Worked example: minimum optical phonon frequency, maximum zone-centre phonon frequency without LO shift and volume per atom of crystals that contain titanium

Here 6 crystals that contain titanium are compared by their minimum optical phonon frequency, maximum zone-centre phonon frequency without LO shift and volume per atom, each value calculated with SevenNet-0 as implemented in SevenNet 0.13.0.

```
crystal     structure  min. optical phonon at Γ (cm⁻¹)  max. phonon at Γ, no LO shift (cm⁻¹)  volume per atom (Å³)
TiTa             Cmmm                            56.97                                 132.4                  17.7
TiAlCo2        P4/mmm                           109.66                                 322.3                  12.4
HfTiN2         P4/mmm                           113.00                                 408.1                  10.7
BaCaZrTiO6       P4mm                            40.05                                 794.2                  14.4
TiSnPb2O6        P4mm                            29.19                                 813.5                  14.9
Ti2AlCuO6      P4/mmm                          -319.17                                 839.2                  11.1
```

Reading down the column, HfTiN2 has the highest minimum optical phonon frequency, 113.00 cm⁻¹, and Ti2AlCuO6 the lowest, -319.17 cm⁻¹. Next, set minimum optical phonon frequency against maximum zone-centre phonon frequency without LO shift. On the whole, the crystals with a higher minimum optical phonon frequency are those with a lower maximum zone-centre phonon frequency without LO shift. Compare HfTiN2 with TiTa. With 113.00 cm⁻¹ against 56.97 cm⁻¹, HfTiN2 has the higher minimum optical phonon frequency, and still its maximum zone-centre phonon frequency without LO shift is higher: 408.1 cm⁻¹ against 132.4 cm⁻¹. Before reading the table further, recall the convention: a phonon frequency listed as negative is imaginary. Such a frequency tells us that this form of the structure is not stable.